This entry records effective electron mass, band gap and volume per atom for 9 crystals of space group P321 that contain oxygen. None of the values are measured: each comes from a PBEsol calculation in VASP 6.6.1.

| crystal | electron mass (mₑ) | band gap (eV) | volume per atom (Å³) |
|---|---|---|---|
| SnCO4 | 0.28 | 0.9 | 14.513 |
| CaH12I2O6 | 0.37 | 3.3 | 11.667 |
| CaH12Br2O6 | 0.40 | 4.2 | 10.352 |
| GeSnO4 | 0.42 | 2.2 | 20.365 |
| CaH12Cl2O6 | 0.45 | 5.1 | 9.568 |
| Ba3TaGa3Si2O14 | 0.55 | 3.8 | 14.242 |
| Ba3NbGa3Si2O14 | 0.86 | 3.5 | 14.236 |
| Na2TeO3 | 1.09 | 3.0 | 15.370 |
| Na2SeO3 | 1.16 | 4.0 | 14.271 |

Of the crystals listed, GeSnO4 has the largest volume per atom, at 20.365 Å³, whilst CaH12Cl2O6 has the smallest, at 9.568 Å³. By and large, the band gap falls as the volume per atom rises. Crystals whose volume per atom is larger tend to have a band gap that is smaller. Na2SeO3 goes against this: its volume per atom is larger than that of CaH12I2O6 (14.271 Å³ against 11.667 Å³), yet its band gap is larger (4.0 eV against 3.3 eV).